**A look at maximum gap near the Fermi level and substitution energy in sulfur-doped crystals**

The table below lists the maximum gap near the Fermi level and substitution energy of 9 sulfur-doped crystals, all calculated with PBE in GPAW 26.7.0.

| crystal | crystal structure | defect | max. gap near the Fermi level (eV) | substitution energy (eV) |
|---|---|---|---|---|
| Mg2PCl | R3m | S-doped, +1.2% biaxial strain in the (0001) plane, cell of 28 atoms | 0.62 | 0.26 |
| AlP | Imm2 | S-doped, +0.8% biaxial strain in the (110) plane, cell of 32 atoms | 1.44 | 0.39 |
| AlInAsP | P3m1 | S-doped, cell of 36 atoms | 0.44 | 0.36 |
| As2Se3 | – | S-doped, sheet, cell of 30 atoms | 0.66 | 0.06 |
| TiZnCl2O2 | – | S-doped, sheet, cell of 24 atoms | 1.43 | 2.46 |
| InP | zinc blende | S-doped, cell of 32 atoms | 0.36 | 0.19 |
| CuCl | zinc blende | S-doped, cell of 32 atoms | 0.64 | 0.11 |
| B2PN | Cm | S-doped, cell of 24 atoms | 0.74 | 2.08 |
| Zn2PBr | R3m | S-doped, +1% biaxial strain in the (0001) plane, cell of 28 atoms | 0.34 | -0.25 |

S-doped TiZnCl2O2 tops the list for substitution energy with 2.46 eV, while S-doped Zn2PBr comes last with -0.25 eV. Where the substitution energy is higher, the maximum gap near the Fermi level is mostly larger too. The tendency has exceptions, among them S-doped AlInAsP and S-doped As2Se3. Although the substitution energy of S-doped AlInAsP is higher, at 0.36 eV against 0.06 eV, its maximum gap near the Fermi level is smaller: 0.44 eV against 0.66 eV.